## Crystals of space group C2/m that contain aluminium and their mean nearest-neighbour distance and band gap

Listed below are 15 crystals of space group C2/m that contain aluminium together with their mean nearest-neighbour distance and band gap. These values were obtained from calculations with HSE06 performed in the unnamed plane-wave code.

```
crystal       mean nearest-neighbour distance (Å)  band gap (eV)
Sc2Al2InN5                                  2.092           3.02
TiAl5                                       2.762           0.00
AlWS4                                       2.312           0.56
HfZn3AlGa2                                  2.768           0.00
AlGa2Au3O6                                  1.979           1.36
HfZn3Al2Ga                                  2.773           0.00
Al2NiCu3O6                                  1.844           0.00
AlWO4                                       1.897           2.34
Al5Cu                                       2.770           0.00
Al2GaCu3S6                                  2.219           2.13
Al5Ni                                       2.687           0.00
Al2GaInCu4O8                                1.885           2.73
NbAlO4                                      1.854           5.22
Al5Ag                                       2.853           0.00
AlGa2Cu3S6                                  2.222           1.83
```

- Among the crystals in the table, 5 contain oxygen. Their mean band gap was 2.33 eV, while that of the others was 0.75 eV.
- A tendency was apparent for the mean nearest-neighbour distance to be smaller in crystals whose band gap was larger.
- A comparison of Al2GaCu3S6 and Al2NiCu3O6 gave a contrary result: Al2GaCu3S6 had a larger band gap (2.13 eV, against 0.00 eV for Al2NiCu3O6), but its mean nearest-neighbour distance was larger (2.219 Å, against 1.844 Å).

The calculations gave no indication of whether every crystal considered could be synthesized. Some were known only as hypothetical structures.